### Results for films with (11-20) faces that contain antimony, band gap and surface energy

Below are 13 films with (11-20) faces that contain antimony with their band gap and surface energy. The values were calculated with r2SCAN, using the unnamed code.

```
crystal,crystal structure,film,band gap (eV),surface energy (J/m²)
Nb2SbC(11-20),P6_3/mmc,6.6 Å,0.000,1.88
Ni2SbAs(11-20),P-6m2,7.5 Å,0.000,0.99
Al4GaSb5(11-20),R3m,6.5 Å,0.290,0.66
Li4CuAuSb2(11-20),R3m,11.3 Å,0.315,0.50
Al2Ga3SbP4(11-20),R3m,5.9 Å,0.437,0.83
ZnSnSbAs(11-20),R3m,8.5 Å,0.468,0.54
Ga4SbAsP2(11-20),R3m,6.1 Å,0.475,0.71
AlGa2SbAs2(11-20),P3m1,10.3 Å,0.911,0.64
AlGa2In2Sb5(11-20),R3m,9.0 Å,0.963,0.47
AlInSbAs(11-20),P3m1,6.5 Å,1.046,0.57
Al4Sb3As(11-20),R3m,8.5 Å,1.135,0.63
InCdSbS(11-20),R3m,8.8 Å,1.521,0.32
RbSbF6(11-20),R-3,3.9 Å,6.688,0.13
```

- In most cases, the crystal with the higher surface energy has the smaller band gap.
- AlGa2SbAs2(11-20) and Li4CuAuSb2(11-20) go against this. The surface energy of AlGa2SbAs2(11-20) is higher (0.64 J/m² against 0.50 J/m²), but its band gap is larger (0.911 eV against 0.315 eV).
- Likewise, the surface energy of Al2Ga3SbP4(11-20) is higher than that of Al4GaSb5(11-20) (0.83 J/m² and 0.66 J/m²), yet its band gap is larger, with 0.437 eV for Al2Ga3SbP4(11-20) and 0.290 eV for Al4GaSb5(11-20).
- Nb2SbC(11-20) has the highest surface energy in the table (1.88 J/m²). The lowest surface energy belongs to RbSbF6(11-20) (0.13 J/m²).